Calculated shear modulus, maximum zone-centre phonon frequency without LO shift and longitudinal speed of sound for crystals that contain potassium

The table lists shear modulus, maximum zone-centre phonon frequency without LO shift and longitudinal speed of sound for 16 crystals that contain potassium, calculated with r2SCAN in VASP.

| crystal | shear modulus (GPa) | max. phonon at Γ, no LO shift (cm⁻¹) | longitudinal speed of sound (km/s) |
|---|---|---|---|
| K2NiCl4 (P4/mmm) | 9.86 | 358 | 3.545 |
| KMgSb (P4/nmm) | 16.10 | 269 | 3.819 |
| KTlBr2 (P-3m1) | 6.84 | 129 | 2.419 |
| KCdBi (P4/nmm) | 11.36 | 130 | 2.516 |
| KF (rock salt) | 18.41 | 198 | 4.866 |
| KNiF3 (cubic perovskite) | 42.08 | 444 | 6.077 |
| K2PdAs2 (Cmcm) | 12.47 | 287 | 3.190 |
| K4CdAs2 (R-3m) | 7.87 | 258 | 3.219 |
| K4CdAsP (R3m) | 8.28 | 335 | 3.431 |
| KTlCl2 (P-3m1) | 7.90 | 160 | 2.768 |
| KTlI2 (P-3m1) | 5.82 | 115 | 2.170 |
| K3TeF (Pm-3m) | 15.82 | 221 | 3.845 |
| KH (rock salt) | 11.24 | 487 | 4.493 |
| KMgBi (P4/nmm) | 14.30 | 253 | 3.043 |
| K2PdCl4 (P4/mmm) | 9.18 | 323 | 3.225 |
| K2O (antifluorite) | 14.87 | 219 | 4.655 |

Crystals with a higher shear modulus mostly have a higher longitudinal speed of sound as well. Compare KCdBi with K4CdAs2. With 11.36 GPa, KCdBi has a higher shear modulus than K4CdAs2 (7.87 GPa), and still its longitudinal speed of sound of 2.516 km/s is lower than that of K4CdAs2, which is 3.219 km/s.

The longitudinal speed of sound drops steadily along KTlCl2 2.768 km/s, KTlBr2 2.419 km/s, KTlI2 2.170 km/s, where a single element is replaced by the next one down its group. A mean longitudinal speed of sound of 4.929 km/s holds for the 3 crystals that contain fluorine, compared with 3.269 km/s for the others.